# Calculated lattice parameter c, lattice parameter b and volume per atom of crystals of space group Pna2_1

The table lists the lattice parameter c, lattice parameter b and volume per atom of 8 crystals of space group Pna2_1, calculated with PBE+D3(BJ) in SIESTA 5.4.2. The calculations do not provide the mean atomic mass. It is obtained from the formula of each crystal.

| crystal | c (Å) | mean atomic mass (u) | b (Å) | volume per atom (Å³) |
|---|---|---|---|---|
| ZnSiN2 | 5.031 | 30 | 6.263 | 10.3 |
| ZnGeN2 | 5.223 | 42 | 6.474 | 11.6 |
| MgSiN2 | 5.001 | 20 | 6.503 | 10.7 |
| MgGeN2 | 5.214 | 31 | 6.668 | 12.0 |
| RbAlO2 | 5.554 | 36 | 7.979 | 15.8 |
| MgSiP2 | 6.319 | 29 | 8.048 | 20.8 |
| MgSiAs2 | 6.597 | 51 | 8.344 | 23.5 |
| MgSiSb2 | 7.208 | 74 | 8.986 | 30.3 |

The largest volume per atom in the table belongs to MgSiSb2, at 30.3 Å³, and the smallest volume per atom to ZnSiN2, at 10.3 Å³. The lattice parameter b mostly increases with the volume per atom, so a larger volume per atom usually means a larger lattice parameter b. ZnGeN2 and MgSiN2 run against this tendency. ZnGeN2 has the larger volume per atom of the two (11.6 Å³ against 10.7 Å³), yet its lattice parameter b is smaller (6.474 Å against 6.503 Å). The 4 crystals that contain nitrogen have a mean volume per atom of 11.2 Å³, compared with 22.6 Å³ for the others.